With PBEsol in Quantum ESPRESSO, we calculate the birefringence, electronic permittivity and formation energy of 7 crystals that contain lithium and list them below.

```
crystal               birefringence, extraordinary less ordinary index  electronic relative permittivity  formation energy (eV/atom)
LiTaCu2S4 (P-42m)                                              −0.4536                               5.1                      −0.810
LiAlO2 (P4_12_12)                                              −0.0207                               2.8                      −2.766
Li4IBr3 (Pm-3m)                                                 0.0000                               3.7                      −1.585
RbLi3I4 (Pm-3m)                                                 0.0000                               3.7                      −1.291
Li8Se3S (Pm-3m)                                                 0.0000                               4.3                      −1.280
LiGaC (half-Heusler)                                            0.0000                               8.7                       0.101
Li8SnO6 (R-3)                                                   0.0241                               3.3                      −1.915
```

The formation energy is highest for LiGaC and lowest for LiAlO2: 0.101 eV/atom against −2.766 eV/atom. Where the formation energy is higher, the electronic permittivity tends to be higher too.